**Calculated maximum atomic spin moment and gap between filled and empty levels of point defects in crystals that contain oxygen**

For 17 point defects in crystals that contain oxygen, the table gives the maximum atomic spin moment and gap between filled and empty levels as calculated with HLE17 in VASP. The structures had been relaxed with r2SCAN before these calculations.

```
crystal	crystal structure	defect	max. spin moment of an atom (μB)	gap between filled and empty levels (eV)
Ta2O5	Cmmm	Pd-doped, cell of 28 atoms	0.33	0.063
Zn2GaNO2	Cmc2_1	Pb-doped, cell of 36 atoms	0.21	0.000
BiVO4	I4_1/amd	W-doped, cell of 36 atoms	0.52	0.000
ScNbO4	P2/c	Sn-doped, cell of 48 atoms	0.29	0.000
Sr2NbAlO6	Fm-3m	Ge-doped, cell of 40 atoms	0.24	0.000
Ca2SnO4	Pbam	C-doped, cell of 56 atoms	0.93	2.492
BeO	wurtzite	middle pair of P dopants, cell of 32 atoms	0.39	1.474
CdSiSnO5	C2/c	In-doped, cell of 32 atoms	0.26	0.348
AlCuO2	P6_3/mmc	Fe-doped, cell of 32 atoms	2.98	0.000
SiO2	rutile	6.25% H	0.24	0.999
LaCuO2	R-3m	25% Cd	0.19	0.360
MgTiO3	R3c	Ta-doped, cell of 40 atoms	0.24	0.000
V2O5	Pmmn	P-doped, cell of 28 atoms	1.66	0.000
TiO2	I4_1/amd	Au-doped, cell of 30 atoms	0.34	0.610
CaWO4	I4_1/a	25% Bi	0.48	0.000
Ni2SiO4	spinel	12.5% C	1.61	0.914
SrHfO3	I4/mcm	25% Ta	0.58	0.000
```

The maximum atomic spin moment ranges from 0.19 μB for LaCuO2 with 25% Cd to 2.98 μB for Fe-doped AlCuO2. For these crystals, maximum atomic spin moment and gap between filled and empty levels are not clearly related.